The minimum direct gaps shown here for 8 crystals that contain selenium were not measured but calculated, with LAK as implemented in VASP. Before these calculations, the structures were relaxed with r2SCAN. The column for the mean atomic mass was determined by the formula of each compound, not by the calculations.

```
crystal      structure  mean atomic mass (u)  minimum direct gap (eV)
Pb4Te3Se        P4/mmm                   161                    0.849
ZnHgSe2             Cm                   106                    0.698
BeCd4Te3Se2         Cm                   100                    1.319
GaIn3Se4         I-42m                    91                    0.430
Cd2SeS          Pmn2_1                    84                    1.514
Zn2SeS            P3m1                    60                    2.514
SnSe2O6           Pa-3                    41                    4.173
K3SeO4F         I4/mcm                    31                    5.009
```

Among these crystals, GaIn3Se4 had the smallest minimum direct gap (0.430 eV) and K3SeO4F the largest (5.009 eV). Crystals with a higher mean atomic mass generally had a smaller minimum direct gap. A comparison of Pb4Te3Se and GaIn3Se4 gave a contrary result: Pb4Te3Se had a higher mean atomic mass (161 u, against 91 u for GaIn3Se4), but its minimum direct gap was larger (0.849 eV, against 0.430 eV).